## Crystals that contain bromine: minimum direct gaps

The table lists the minimum direct gaps of 13 crystals that contain bromine, calculated with PBE0 in VASP. All structures used here had first been relaxed with PBE+D3(BJ). The column for mean atomic mass follows from the formula of each crystal and does not depend on the calculations.

```
crystal	structure	minimum direct gap (eV)	mean atomic mass (u)
ScAuBr4	C2/m	2.62	94
TiPbBr6	R3	3.10	92
LiInBr4	Cmmm	3.38	74
ZrHfBr4Cl4	P2	4.80	73
NaGaBr4	Cmcm	5.46	69
LiGaBr4	Cmmm	2.98	66
Mg2SbBr	R3m	0.97	63
LiScBr4	Cmmm	4.13	62
LiAlBr4	Cmmm	4.31	59
NaBBr4	Cmcm	6.42	59
Mg2AsBr	R3m	1.49	51
Br2Cl3F3	Cm	3.75	40
Mg2PBr	R3m	1.86	40
```

The mean atomic mass does not follow the minimum direct gap in any clear way for these crystals. The minimum direct gap ranges from 0.97 eV for Mg2SbBr to 6.42 eV for NaBBr4.